Exercise: density of states near the Fermi level and layer spacing for a set of sheets that contain selenium

The table below lists the density of states near the Fermi level and layer spacing of 10 sheets that contain selenium, all calculated with PBE+D3(BJ) in GPAW 26.7.0.

```
crystal	form	DOS within 0.2 eV of the Fermi level (states/eV per atom)	layer spacing (Å)
Pt2TeSe3	2 layers	0.3	9.76
Cr2SeS2	turned 180°, S over Cr	0.7	9.56
TiTeSe	turned 180°, Se over Te	0.4	6.90
NbTeSe	parallel, Se over a hollow	1.0	6.51
TaSe2	5 layers	0.6	6.36
TiSeS	turned 180°, S over Se	0.2	6.33
Hf3TaSe5S3	2 layers	0.3	6.02
GeSe2	parallel, Se over a deeper Se	0.3	5.96
PtSe2	5 layers	0.2	4.86
PtSeS	5 layers	0.2	4.76
```

As a general tendency, where the layer spacing is larger, the density of states near the Fermi level is higher too. Compare Pt2TeSe3 with NbTeSe. The layer spacing of Pt2TeSe3 is larger (9.76 Å against 6.51 Å), while its density of states near the Fermi level is lower (0.3 states/eV per atom against 1.0 states/eV per atom).

Taking the 3 crystals that contain tellurium on their own, we find a mean layer spacing of 7.72 Å. For the remainder the mean is 6.26 Å. Although TaSe2 and TiSeS share practically the same layer spacing (6.36 Å, 6.33 Å), their densities of states near the Fermi level of 0.6 states/eV per atom and 0.2 states/eV per atom are clearly apart.